Computed band gaps of crystals of space group I4_1/a

For 7 crystals of space group I4_1/a, the band gaps were calculated with LDA using Quantum ESPRESSO, and the results are collected in the table. Structural relaxation had been carried out earlier with PBE, and the relaxed structures were used as given. Unlike the other columns, the mean atomic mass did not come from the calculations. It followed directly from the formula.

```
crystal  band gap (eV)  mean atomic mass (u)
HfSiO4           4.739                 45.10
ZrHfO4           4.205                 55.62
ZrSiO4           4.097                 30.55
NaIO4            1.755                 35.65
SrAu2O4          1.471                 77.94
BaAu2O4          1.376                 85.04
TaBiSe4          0.439                117.64
```

Across the table, the mean atomic mass was generally lower for crystals whose band gap was larger. The tendency did not hold for HfSiO4 and ZrSiO4. Although the band gap of HfSiO4 was larger (4.739 eV, compared with 4.097 eV), its mean atomic mass came out higher (45.10 u, compared with 30.55 u).

A further deviation appeared when ZrHfO4 was compared with NaIO4. The mean atomic mass of ZrHfO4 came out higher (55.62 u against 35.65 u), although ZrHfO4 had the larger band gap (4.205 eV against 1.755 eV). In this set, the band gap was largest for HfSiO4, with 4.739 eV, and smallest for TaBiSe4, with 0.439 eV.

Band gaps from LDA tend to be smaller than those found by measurement.